For 14 crystals of space group C2/m I ran rev-vdW-DF2 calculations in CP2K 2026.2. The table shows the resulting volume per atom and density of states near the Fermi level. The average atomic mass is fixed by the formula, so it doesn't depend on the calculations.

```
crystal      volume per atom (Å³)  DOS within 0.2 eV of the Fermi level (states/eV per atom)  mean atomic mass (u)
GeSeS                       21.85                                                       0.15                    61
TiPtSe4                     22.19                                                       0.25                    93
Ta2PbS6                     20.57                                                       0.26                    85
In2AgAu3                    19.97                                                       0.27                   155
WP2                         14.78                                                       0.30                    82
PtWS4                       19.10                                                       0.47                    85
Ti2Ta2Nb2C3                 13.68                                                       0.51                    75
PtReS4                      18.36                                                       0.51                    85
TaPtSe2S2                   21.79                                                       0.53                   100
PtMoTe4                     26.96                                                       0.54                   134
TaPtS4                      19.57                                                       0.55                    84
NbPtSe2S2                   21.65                                                       0.58                    85
HfMoS4                      19.58                                                       0.61                    67
Ti2Mo3                      15.80                                                       1.04                    77
```

Of all the entries, Ti2Mo3 comes out with the highest density of states near the Fermi level (1.04 states/eV per atom), while the lowest density of states near the Fermi level belongs to GeSeS (0.15 states/eV per atom). For these entries the density of states near the Fermi level and the volume per atom look unrelated, at least without a clear trend one way or the other.

The density of states near the Fermi level of PtMoTe4 (0.54 states/eV per atom) is very close to that of TaPtS4 (0.55 states/eV per atom). Their volume per atom is not: I get 26.96 Å³ and 19.57 Å³. Averaged over the 3 crystals that contain molybdenum, the density of states near the Fermi level is 0.73 states/eV per atom. For the rest it is 0.40 states/eV per atom.